# Computed elastic constant C11, transverse speed of sound and elastic constant C12 of crystals of two elements

Values of elastic constant C11, transverse speed of sound and elastic constant C12 were calculated for 12 crystals of two elements using vdW-DF-cx in VASP and are tabulated here.

| crystal | structure | C11 (GPa) | transverse speed of sound (km/s) | C12 (GPa) |
|---|---|---|---|---|
| NaIn3 | Cu3Au type | 47 | 1.5 | 25.5 |
| LaIn3 | Cu3Au type | 95 | 2.1 | 38.9 |
| GaSb | zinc blende | 78 | 2.3 | 36.7 |
| FeMo | CsCl type | 275 | 2.5 | 228.0 |
| BaAl2 | cubic Laves | 89 | 2.8 | 24.3 |
| GaAs | zinc blende | 106 | 2.8 | 48.2 |
| MoSb | CsCl type | 307 | 3.1 | 110.5 |
| LaAl2 | cubic Laves | 145 | 3.1 | 33.8 |
| GaP | zinc blende | 132 | 3.6 | 58.8 |
| GaN | zinc blende | 267 | 4.2 | 145.6 |
| NbC | rock salt | 694 | 5.1 | 125.9 |
| VC | rock salt | 696 | 6.2 | 137.2 |

Across the table, VC is at the top end of the transverse speed of sound range with 6.2 km/s, and NaIn3 is at the bottom end with 1.5 km/s. Ranked by transverse speed of sound, the crystals largely follow the same ranking in elastic constant C11, but the match is not exact. One exception is GaP compared with FeMo. Its transverse speed of sound of 3.6 km/s exceeds the 2.5 km/s of FeMo, while its elastic constant C11 of 132 GPa is lower than the 275 GPa of FeMo. Replacing one element by the next heavier one in its group lowers the transverse speed of sound at every step: GaN 4.2 km/s, GaP 3.6 km/s, GaAs 2.8 km/s, GaSb 2.3 km/s.